# Values of elastic constant C33, maximum zone-centre phonon frequency without LO shift, longitudinal speed of sound and birefringence for crystals of space group P4/nmm that contain oxygen

Each row holds one of 7 crystals of space group P4/nmm that contain oxygen. The columns give elastic constant C33, maximum zone-centre phonon frequency without LO shift, longitudinal speed of sound and birefringence. The values come from calculations with PBEsol in VASP.

| crystal | C33 (GPa) | max. phonon at Γ, no LO shift (cm⁻¹) | longitudinal speed of sound (km/s) | birefringence, extraordinary less ordinary index |
|---|---|---|---|---|
| NbNO5 | 186 | 1032.29 | 7.793 | 0.15 |
| Na2GaH4ClO4 | 48 | 3498.55 | 4.676 | -0.02 |
| Na2InH4ClO4 | 39 | 3493.18 | 4.131 | -0.03 |
| Na2ScH4ClO4 | 38 | 3497.03 | 4.761 | -0.04 |
| NbAsO5 | 126 | 983.28 | 6.246 | -0.04 |
| LaClO | 102 | 461.01 | 4.844 | -0.05 |
| YClO | 95 | 520.68 | 5.409 | -0.06 |

Where the birefringence is higher, the maximum zone-centre phonon frequency without LO shift is usually higher too. The tendency fails for NbNO5 and Na2ScH4ClO4. The birefringence is 0.15 for NbNO5 and -0.04 for Na2ScH4ClO4. The maximum zone-centre phonon frequency without LO shift is 1032.29 cm⁻¹ for NbNO5 and 3497.03 cm⁻¹ for Na2ScH4ClO4, so that of NbNO5 is lower. The maximum zone-centre phonon frequency without LO shift ranges from 461.01 cm⁻¹ for LaClO to 3498.55 cm⁻¹ for Na2GaH4ClO4. The 3 crystals that contain sodium have a mean maximum zone-centre phonon frequency without LO shift of 3496.25 cm⁻¹. For the others the mean is 749.31 cm⁻¹.

These results say nothing about whether each crystal can be synthesized. Some of the crystals exist only on paper.